This brief covers 6 films with (110) faces. Their mean nearest-neighbour distance and surface energy were calculated with MACE-MPA-0, run in MACE 0.3.16.

| crystal | crystal structure | film | mean nearest-neighbour distance (Å) | surface energy (J/m²) |
|---|---|---|---|---|
| BaS(110) | rock salt | 6.7 Å | 3.1744 | 0.724 |
| MnCoSb4(110) | P2/m | 11.4 Å | 2.5310 | 0.693 |
| Li2ZnGe(110) | F-43m | 4.3 Å | 2.5860 | 0.624 |
| InAs(110) | zinc blende | 17.2 Å | 2.6625 | 0.472 |
| FeNiB(110) | Fmmm | 5.3 Å | 2.0781 | 2.593 |
| Ti3Co2NiSi3(110) | Amm2 | 3.5 Å | 2.3366 | 2.290 |

The mean nearest-neighbour distance and the surface energy broadly run in opposite directions: crystals with a larger mean nearest-neighbour distance generally have a lower surface energy. Compare BaS(110) with Li2ZnGe(110): the mean nearest-neighbour distance is 3.1744 Å against 2.5860 Å, so larger for BaS(110), while the surface energy of BaS(110) is higher, 0.724 J/m² against 0.624 J/m². FeNiB(110) has the highest surface energy (2.593 J/m²), while InAs(110) has the lowest surface energy (0.472 J/m²).